The calculated maximum gap near the Fermi level and change in volume per atom of a set of point defects in crystals that contain rubidium

What follows is a set of 6 point defects in crystals that contain rubidium, with the maximum gap near the Fermi level and change in volume per atom of each worked out by calculation with PBE in SIESTA 5.4.2.

| crystal | crystal structure | defect | max. gap near the Fermi level (eV) | change in volume (%) |
|---|---|---|---|---|
| RbLuO2 | R-3m | 25% Hf | 3.44 | −0.905 |
| RbLi2H3 | P-3m1 | 12.5% Mg | 2.52 | −0.322 |
| RbNaH2O2 | Pm | Ag-doped, cell of 36 atoms | 2.44 | −6.292 |
| RbNaH2 | P4/mmm | Sr-doped, cell of 32 atoms | 1.95 | −2.746 |
| Rb2Ca2SbAs | P4mm | 12.5% Ba, +1.5% biaxial strain in the (001) plane | 1.25 | 0.124 |
| RbKSn2O3 | R-3m | 25% Sb, +1% biaxial strain in the (0001) plane | 0.87 | −1.467 |

For change in volume per atom, Rb2Ca2SbAs with 12.5% Ba sits at the upper end of the table with 0.124 % and Ag-doped RbNaH2O2 at the lower end with −6.292 %. In this table, the change in volume per atom does not rise or fall in any consistent way with the maximum gap near the Fermi level. A mean change in volume per atom of −3.120 % for the 3 crystals that contain hydrogen compares with −0.749 % for all the others.